# Results for crystals of space group Cc: volume per atom and net spin moment per atom

For 7 crystals of space group Cc, the volume per atom and net spin moment per atom were calculated with PBE, using VASP. The results are given in the table below. The mean atomic mass is given by the formula of each crystal and does not come from the calculations.

| crystal | volume per atom (Å³) | net moment per atom (μB) | mean atomic mass (u) |
|---|---|---|---|
| Ca3Co3Cu5Sn4 | 18.20 | 0.00 | 72.64 |
| K5BaCrAs4 | 33.89 | 0.09 | 62.23 |
| Cr2AsP7 | 15.78 | 0.20 | 39.57 |
| V2AsP7 | 16.42 | 0.12 | 39.36 |
| YNbMn2O6 | 13.76 | 1.00 | 38.77 |
| FeNi3B3 | 8.53 | 0.18 | 37.76 |
| MnFeP8 | 14.80 | 0.10 | 35.86 |

On the whole, a larger net spin moment per atom goes together with a smaller volume per atom in this table. An exception is found in K5BaCrAs4 and Ca3Co3Cu5Sn4: although the net spin moment per atom of K5BaCrAs4 is larger (0.09 μB against 0.00 μB), its volume per atom is larger than that of Ca3Co3Cu5Sn4 (33.89 Å³ against 18.20 Å³).